Using the unnamed code with PBEsol, the effective hole mass, band gap and volume per atom were calculated for 10 crystals that contain phosphorus, and the table below gives the values.

| crystal | structure | hole mass (mₑ) | band gap (eV) | volume per atom (Å³) |
|---|---|---|---|---|
| AlGaIn4As4P2 | P1 | 0.07 | 0.3 | 25.3 |
| Al3In5As4P4 | Cm | 0.14 | 0.6 | 24.6 |
| AlIn3P4 | P-43m | 0.22 | 1.2 | 24.0 |
| Al5GaP6 | Cm | 0.32 | 1.5 | 20.4 |
| Al4GaP5 | R3m | 0.32 | 1.4 | 20.4 |
| B4AsP3 | Cm | 0.35 | 0.9 | 12.0 |
| CaSiP2 | I-42d | 0.38 | 1.1 | 20.9 |
| Li3PS4 | Pmn2_1 | 1.38 | 2.7 | 19.3 |
| Rb4CdAsP | R3m | 1.82 | 0.6 | 40.4 |
| Ti3Ag2P6TeO24 | R3 | 3.29 | 2.1 | 13.2 |

At one end of the range lies Li3PS4, with a band gap of 2.7 eV. At the other lies AlGaIn4As4P2, with 0.3 eV. A tendency can be seen for the volume per atom to be smaller in crystals whose band gap is larger. An exception to the tendency is found in Al5GaP6 and B4AsP3, where the band gap is larger for Al5GaP6 (1.5 eV versus 0.9 eV) while the volume per atom of Al5GaP6 is larger (20.4 Å³ versus 12.0 Å³). Averaged over the 4 crystals that contain arsenic, the band gap is 0.6 eV. For the remaining crystals the mean is 1.7 eV.

Calculations with PBEsol usually underestimate band gaps relative to measured ones.